Minimum direct gaps of crystals that contain rubidium

Below are minimum direct gaps of 13 crystals that contain rubidium, calculated with PBE0@PBE using GPAW 26.7.0. Relaxation was done separately, with PBEsol. The mean atomic mass needs no calculation, just the formula.

```
crystal     structure  mean atomic mass (u)  minimum direct gap (eV)
RbCaI3           Pnma                 101.2                    5.409
Rb2TeI3Cl3        R3m                  87.3                    3.474
RbLaAsCl          R3m                  83.7                    3.344
RbCaInP2        P-4m2                  60.5                    2.312
Rb3Sb2Cl9        P321                  58.5                    3.784
Rb2TaNbO6        Pmm2                  54.1                    5.511
RbF         rock salt                  52.2                    8.745
CsRbSnF6         P3m1                  50.1                    8.622
RbKCl2           R-3m                  48.9                    7.206
RbBrF6            R-3                  34.9                    6.116
RbClO4           Cmcm                  30.8                    8.369
RbMgBO3      P6_3/mmc                  28.1                    6.863
RbNaMg2F6      P4/mmm                  27.1                    9.975
```

The minimum direct gap ranges from 2.312 eV for RbCaInP2 to 9.975 eV for RbNaMg2F6. A higher mean atomic mass usually goes with a smaller minimum direct gap. RbF breaks the pattern relative to RbMgBO3, with a higher mean atomic mass (52.2 u vs 28.1 u) but a larger minimum direct gap (8.745 eV vs 6.863 eV). The 4 crystals that contain fluorine have a mean minimum direct gap of 8.364 eV, the others 5.141 eV.